### Crystals of space group Im-3m compared by formation energy and maximum atomic spin moment

None of the numbers in this table were measured. They are the formation energy and maximum atomic spin moment of 12 crystals of space group Im-3m, computed with PBE in VASP 6.6.1. One column is different in kind: the mean atomic mass is simply worked out from the formula of each crystal.

| crystal | formation energy (eV/atom) | mean atomic mass (u) | max. spin moment of an atom (μB) |
|---|---|---|---|
| La4AlFe3O12 | -2.59 | 47.11 | 2.71 |
| Mn3Fe5 | 0.08 | 55.50 | 2.10 |
| HfAl3Co4 | -0.53 | 61.90 | 0.27 |
| Y4Ga12Fe | -0.54 | 73.42 | 1.57 |
| Y4Ga6FeGe6 | -0.48 | 74.45 | 0.00 |
| La4CrGa6Ge6 | -0.52 | 85.99 | 2.15 |
| La6Co13Rh4 | -0.05 | 87.44 | 1.47 |
| FeMo7 | 0.06 | 90.94 | 2.14 |
| Y4Co6OsSn6 | -0.32 | 94.81 | 0.00 |
| Lu4CoGe12 | -0.28 | 95.90 | 0.76 |
| Co3NiPt4 | 0.06 | 126.98 | 2.03 |
| FeAu7 | 0.12 | 179.33 | 2.98 |

In this table, the formation energy and the maximum atomic spin moment show no clear relation to each other.